This table holds calculated effective electron mass and band gap for 11 crystals that contain potassium. The method was PBEsol, and the program FLEUR MaX-R8.1. Before these calculations, the structures were relaxed with PBE, which is not the method used here. The mean atomic mass in the table is not a result of the calculations. It follows directly from the chemical formula.

| crystal | structure | mean atomic mass (u) | electron mass (mₑ) | band gap (eV) |
|---|---|---|---|---|
| K3LuI6 | Fm-3m | 105 | 0.373 | 3.13 |
| KBiO2 | R-3m | 70 | 0.341 | 0.86 |
| CsKAgSbCl6 | F-43m | 61 | 0.346 | 1.24 |
| KLi2AuO2 | I4mm | 47 | 1.156 | 2.63 |
| K2TaNbO6 | P4mm | 45 | 0.411 | 1.54 |
| K2NaGaP2 | Ibam | 39 | 0.163 | 1.23 |
| KNbO3 | R3m | 36 | 0.893 | 2.41 |
| KNaCl2 | P-3m1 | 33 | 0.423 | 4.76 |
| KNaO | half-Heusler | 26 | 0.351 | 1.63 |
| K2NaAlF6 | Fm-3m | 24 | 0.534 | 6.71 |
| KLi7O4 | P-43m | 13 | 0.581 | 3.76 |

Among these crystals the effective electron mass is largest for KLi2AuO2 (1.156 mₑ) and smallest for K2NaGaP2 (0.163 mₑ). In general, the effective electron mass is larger where the band gap is larger. Against the tendency, KNaCl2 shows a larger band gap than KLi2AuO2 (4.76 eV against 2.63 eV) together with a smaller effective electron mass (0.423 mₑ against 1.156 mₑ). Averaged over the 6 crystals that contain oxygen, the effective electron mass is 0.622 mₑ, against 0.368 mₑ for the remaining crystals. It is known that PBEsol usually underestimates band gaps relative to measurement. The calculations do not establish that every one of these crystals can be produced. Some of them exist only on paper.